15 crystals of space group P2/m. Columns: density, shear modulus, transverse speed of sound and bulk modulus. Values calculated with SevenNet-0, run in SevenNet.

```
crystal       density (g/cm³)  shear modulus (GPa)  transverse speed of sound (km/s)  bulk modulus (GPa)
Mg2ZnCd3Se6              5.55                   18                               1.8                  31
Ni3Ag3Au2Sn4            10.52                   10                               1.0                  81
Mn3Al6NiCu2              5.49                   42                               2.8                 109
Li2CoGeO4                4.72                   41                               3.0                 110
MnCoAs4                  7.29                   37                               2.3                 138
Mg3HgO4                  6.29                   46                               2.7                 146
FeCo3Ni4                 8.90                   58                               2.6                 171
TiTa7                   15.03                   10                               0.8                 182
Co3Ni4Ag                 9.18                   61                               2.6                 186
Hf2GeSnO8                7.85                   91                               3.4                 191
ZrHf3O8                  8.11                   90                               3.3                 192
Ni2PdPt                 12.88                   62                               2.2                 200
TiTaW2                  14.89                   38                               1.6                 215
TaNbW2                  15.55                   43                               1.7                 251
HfTiTaNbN4              10.72                   84                               2.8                 279
```

The highest transverse speed of sound belongs to Hf2GeSnO8 (3.4 km/s) and the lowest to TiTa7 (0.8 km/s). Where the transverse speed of sound is higher, the shear modulus is mostly higher too. Counterexample: transverse speed of sound of Li2CoGeO4 is higher than that of Ni2PdPt (3.0 km/s, 2.2 km/s), yet the shear modulus of Li2CoGeO4 is lower (41 GPa, 62 GPa). One more deviation concerns Mn3Al6NiCu2 and FeCo3Ni4. Of the two, Mn3Al6NiCu2 has the higher transverse speed of sound, 2.8 km/s to 2.6 km/s. Its shear modulus (42 GPa) is nevertheless lower than that of FeCo3Ni4 (58 GPa). Mean transverse speed of sound: 3.1 km/s for the 4 crystals that contain oxygen, 2.0 km/s for the others.